### Data for crystals of space group I4_1/a that contain oxygen: minimum direct gap and lattice parameter c

The table below lists the minimum direct gap and lattice parameter c of 13 crystals of space group I4_1/a that contain oxygen, as I calculated them with PBEsol in GPAW 26.7.0.

<table>
<tr><th>crystal</th><th>minimum direct gap (eV)</th><th>c (Å)</th></tr>
<tr><td>LuVO4</td><td>2.487</td><td>10.95</td></tr>
<tr><td>BaAu2O4</td><td>1.505</td><td>10.34</td></tr>
<tr><td>KIO4</td><td>2.214</td><td>12.49</td></tr>
<tr><td>GeSnO4</td><td>1.248</td><td>10.69</td></tr>
<tr><td>KBrO4</td><td>3.116</td><td>13.06</td></tr>
<tr><td>BiVO4</td><td>2.071</td><td>11.57</td></tr>
<tr><td>CaAu2O4</td><td>1.600</td><td>10.12</td></tr>
<tr><td>TaBiO4</td><td>3.397</td><td>11.20</td></tr>
<tr><td>HfTiO4</td><td>3.382</td><td>10.36</td></tr>
<tr><td>ZnCu2O4</td><td>0.680</td><td>9.50</td></tr>
<tr><td>BiPO4</td><td>3.657</td><td>11.68</td></tr>
<tr><td>ZnAg2O4</td><td>0.926</td><td>10.29</td></tr>
<tr><td>YVO4</td><td>2.709</td><td>11.11</td></tr>
</table>

As a rule, the lattice parameter c and the minimum direct gap rise together in this table, though not in every case. One deviation concerns BiVO4 and HfTiO4: with 11.57 Å against 10.36 Å, BiVO4 has the larger lattice parameter c, yet its minimum direct gap, 2.071 eV, is smaller than the 3.382 eV of HfTiO4. KIO4 and TaBiO4 also go against the tendency: KIO4 has the larger lattice parameter c (12.49 Å against 11.20 Å), yet its minimum direct gap is smaller than that of TaBiO4 (2.214 eV against 3.397 eV).